# Films that contain tin: electron affinity, ionisation energy, mean nearest-neighbour distance and minimum direct gap

Each row is one of 10 films that contain tin. The columns give the electron affinity, ionisation energy, mean nearest-neighbour distance and minimum direct gap. These are calculated values (PBE, CP2K 2026.2).

```
crystal           crystal structure                     film  electron affinity (eV)  ionisation energy (eV)  mean nearest-neighbour distance (Å)  minimum direct gap (eV)
BaCaSn2S4(010)                    –  12 Å, Ca at the surface                     2.7                   4.491                               2.6990                     1.85
BaSrSn2S4(010)                    –  12 Å, Sr at the surface                     2.4                   4.174                               2.7206                     1.80
SnPbTe2(11-20)                 R-3m                    4.6 Å                     3.7                   4.703                               3.0232                     1.06
Sn2SeS(11-20)                  R-3m                    4.2 Å                     3.6                   4.896                               2.7068                     1.47
HfSnO4(100)                    Cmmm                   13.4 Å                     6.3                   7.473                               2.0358                     1.28
GeSnO4(001)                    P2/c                    7.6 Å                     6.5                   7.288                               1.8984                     0.77
KSn2AsBr2(11-20)              P-6m2                    4.2 Å                     3.4                   4.655                               2.9252                     1.42
Ca3Sn2Br10(001)                   –  11 Å, Sn at the surface                     3.5                   6.364                               2.8604                     2.92
Sn2Pb3S5(001)                     –  15 Å, Sn at the surface                     3.9                   4.411                               2.8203                     0.49
PtSnS(001)                    P2_13                    9.2 Å                     4.6                   5.178                               2.4359                     0.66
```

Sn2Pb3S5(001) has the smallest minimum direct gap of all entries. Ca3Sn2Br10(001) has the largest minimum direct gap. As a rule, a larger minimum direct gap comes with a smaller electron affinity. There may be exceptions. Take HfSnO4(100) and Sn2Pb3S5(001). The minimum direct gap of HfSnO4(100) is larger (1.28 eV vs. 0.49 eV), but its electron affinity is larger (6.3 eV vs. 3.9 eV). This goes against the trend. Compare Ca3Sn2Br10(001) with BaSrSn2S4(010) as well. The minimum direct gap is 2.92 eV for Ca3Sn2Br10(001) and 1.80 eV for BaSrSn2S4(010). So Ca3Sn2Br10(001) has the larger minimum direct gap. But the electron affinity of Ca3Sn2Br10(001) (3.5 eV) is larger than that of BaSrSn2S4(010) (2.4 eV). This is a further exception.